Crystals of space group P2_1/c: bulk modulus, Debye temperature, mean nearest-neighbour distance and density

Each row gives one of 9 crystals of space group P2_1/c, with the bulk modulus, Debye temperature, mean nearest-neighbour distance and density calculated with PBEsol in VASP.

\begin{tabular}{lrrrr}
\hline
crystal & bulk modulus (GPa) & elastic Debye temperature (K) & mean nearest-neighbour distance (Å) & density (g/cm³) \\
\hline
CaMgO4 & 114.48 & 546 & 1.72 & 3.22 \\
TiO2 & 198.14 & 736 & 1.91 & 4.62 \\
LiCdN & 71.24 & 338 & 2.08 & 5.53 \\
ZrO2 & 179.31 & 576 & 2.08 & 5.86 \\
FeAsS & 164.95 & 612 & 2.22 & 6.49 \\
OsP4 & 181.41 & 548 & 2.21 & 6.81 \\
KAuO2 & 62.15 & 246 & 2.15 & 6.97 \\
AuP2 & 62.42 & 270 & 2.27 & 7.77 \\
HfO2 & 202.68 & 471 & 2.07 & 10.33 \\
\hline
\end{tabular}

Crystals with a higher bulk modulus tend to have a higher Debye temperature, though not in every case. One exception is HfO2. It has a higher bulk modulus than FeAsS, 202.68 GPa against 164.95 GPa, but a lower Debye temperature, 471 K against 612 K. The series TiO2 736 K, ZrO2 576 K, HfO2 471 K changes a single element down its group, and the Debye temperature decreases throughout.